Table of surface energy and mean nearest-neighbour distance for films that contain phosphorus

Below are the surface energy and mean nearest-neighbour distance of 10 films that contain phosphorus. Every value was computed with PET-OMat-S+D3(BJ) using UPET.

| crystal | crystal structure | film | surface energy (J/m²) | mean nearest-neighbour distance (Å) |
|---|---|---|---|---|
| Nb2AsP(010) | Pc | 9.6 Å | 2.5 | 2.5105 |
| B5P3N2(010) | Imm2 | 22.2 Å | 2.3 | 1.6978 |
| B3PN2(100) | Imm2 | 8.3 Å | 1.5 | 1.5981 |
| Sr3P2(10-10) | P-3m1 | 8.8 Å | 1.1 | 2.9214 |
| Ga2In3P5(100) | C2 | 4.5 Å | 1.1 | 2.3928 |
| Al2Ga3P5(100) | I-4m2 | 7.8 Å | 1.1 | 2.3391 |
| Al3Ga2As3P2(100) | Imm2 | 7.9 Å | 1.0 | 2.3939 |
| Al4As3P(010) | Cm | 7.9 Å | 0.9 | 2.3888 |
| AlGa4As3P2(11-20) | R3m | 7.9 Å | 0.9 | 2.3857 |
| Ga2AsP(11-20) | R3m | 8.0 Å | 0.9 | 2.3729 |

The mean nearest-neighbour distance is largest for Sr3P2(10-10) and smallest for B3PN2(100), at 2.9214 Å and 1.5981 Å respectively. Knowing the surface energy of a crystal in this table tells one little about its mean nearest-neighbour distance.